## Table of density, effective hole mass, volume per atom and band gap for crystals of four elements

We calculate the density, effective hole mass, volume per atom and band gap of 11 crystals of four elements with vdW-DF3-opt2, using Quantum ESPRESSO 7.5, and collect the results in the table below.

| crystal | density (g/cm³) | hole mass (mₑ) | volume per atom (Å³) | band gap (eV) |
|---|---|---|---|---|
| GaCd2AgSe4 (I-42m) | 5.604 | 0.1 | 26.606 | 0.300 |
| Cd4TeSeS2 (I-4) | 5.234 | 0.2 | 28.569 | 0.527 |
| Mg2SiGeAs4 (I-4) | 3.812 | 0.2 | 24.451 | 0.919 |
| GaCd2AgS4 (I-42m) | 4.722 | 0.4 | 23.325 | 0.807 |
| Zn2GaAgS4 (I-42m) | 4.418 | 0.4 | 20.511 | 1.327 |
| Li2CdSnS4 (I-42m) | 3.458 | 0.6 | 22.408 | 1.743 |
| Mg4ZnHgO6 (P-3m1) | 6.143 | 1.2 | 10.345 | 1.121 |
| Mg4ZnCdO6 (P-3m1) | 5.065 | 1.2 | 10.136 | 2.184 |
| Sc2AlB3N6 (P31m) | 3.395 | 1.4 | 9.511 | 2.397 |
| Mg4ZnSnO6 (P-3m1) | 4.956 | 1.8 | 10.535 | 0.712 |
| H4C9N2O (C2/m) | 1.730 | 1.8 | 9.366 | 1.329 |

Split the table into the 4 crystals that contain oxygen and the rest. The mean effective hole mass is 1.5 mₑ in the first group and 0.5 mₑ in the second. In general, a larger volume per atom goes with a smaller effective hole mass in this table. Compare Mg4ZnSnO6 and Mg4ZnCdO6: the volume per atom is 10.535 Å³ for Mg4ZnSnO6 and 10.136 Å³ for Mg4ZnCdO6, while the effective hole mass is 1.8 mₑ and 1.2 mₑ. So Mg4ZnSnO6 has the larger volume per atom but a larger effective hole mass.